## Table of electron–phonon coupling constant, phonon-limited resistivity at 300 K and mean nearest-neighbour distance for crystals that contain niobium

This entry collects electron–phonon coupling constant, phonon-limited resistivity at 300 K and mean nearest-neighbour distance for 7 crystals that contain niobium. None of the values is measured: I calculated all of them in ABINIT 10.8.3 with PBEsol.

```
crystal,structure,electron–phonon coupling λ,resistivity from phonons at 300 K (μΩ cm),mean nearest-neighbour distance (Å)
HfNbN2,P-6m2,0.45,24,2.2114
ZrNbN2,P-6m2,0.44,24,2.2161
TiNbN2,P-6m2,0.42,34,2.1645
NbMo3,Fm-3m,0.31,6,2.7387
NbWMo2,Heusler,0.28,5,2.7426
TaNbMo2,Heusler,0.27,4,2.7677
NbW,CsCl type,0.25,4,2.7766
```

The mean nearest-neighbour distance ranges from 2.1645 Å for TiNbN2 to 2.7766 Å for NbW. I see a general tendency for the mean nearest-neighbour distance to be smaller in crystals whose phonon-limited resistivity at 300 K is higher.